**Crystals that contain manganese: longitudinal speed of sound and density**

Below are the longitudinal speed of sound and density of 10 crystals that contain manganese. All values come from calculations with PET-OMat-S in UPET 0.3.1.

```
crystal	structure	longitudinal speed of sound (km/s)	density (g/cm³)
MnPt	P4/mmm	4.09	13.854
MnFeC2O6	R-3	6.69	3.655
MgMn6Ga3As3	P-6m2	5.56	7.016
MnFeCo2Ni2Pt2	P4/mmm	4.90	12.236
MnMo3	R-3m	5.98	9.793
MnIr3N	Pm-3m	4.54	15.717
Mn2Ir7	P-31m	4.89	19.009
Mn3FeCo4B4	Amm2	6.92	7.846
MnCr2CoB2	Cm	7.80	7.356
Mn6GaInC2	R-3m	5.33	7.744
```

Among these crystals, Mn2Ir7 has the highest density, at 19.009 g/cm³, while MnFeC2O6 has the lowest, at 3.655 g/cm³. Taken over the whole table, a lower longitudinal speed of sound is mostly found together with a higher density. An exception is Mn3FeCo4B4 against MgMn6Ga3As3: Mn3FeCo4B4 has the higher density of the two (7.846 g/cm³ against 7.016 g/cm³), yet its longitudinal speed of sound of 6.92 km/s is higher than that of MgMn6Ga3As3 (5.56 km/s).